The following table gives calculated values of the lattice parameter a, bulk modulus and effective hole mass for 12 crystals of space group P-4m2. All calculations were carried out with PBE in CP2K.

```
crystal     a (Å)  bulk modulus (GPa)  hole mass (mₑ)
RbScCdN2    4.035                  45           1.639
ScInN2      3.544                 129           1.139
ZrTiPd2Sn2  4.481                 116           0.766
GaAlN2      3.171                 180           0.498
GeSiC2      3.180                 191           0.420
Al4AsP3     3.938                  78           0.334
Al2AsP      3.976                  74           0.281
InBN2       2.954                 202           0.270
AlInP2      4.051                  70           0.238
Al2SbAs     4.239                  56           0.179
Cd2TeS      4.463                  44           0.144
AlInAs2     4.214                  57           0.082
```

Among the crystals of the table, InBN2 had the highest bulk modulus, at 202 GPa, and Cd2TeS the lowest, at 44 GPa. In most cases, a crystal with a higher bulk modulus than another had a smaller lattice parameter a. One exception was ZrTiPd2Sn2: its bulk modulus was higher than that of RbScCdN2 (116 GPa against 45 GPa), yet its lattice parameter a, 4.481 Å, was larger than the 4.035 Å of RbScCdN2. The mean bulk modulus was 66 GPa for the 4 crystals that contain arsenic and 122 GPa for the others.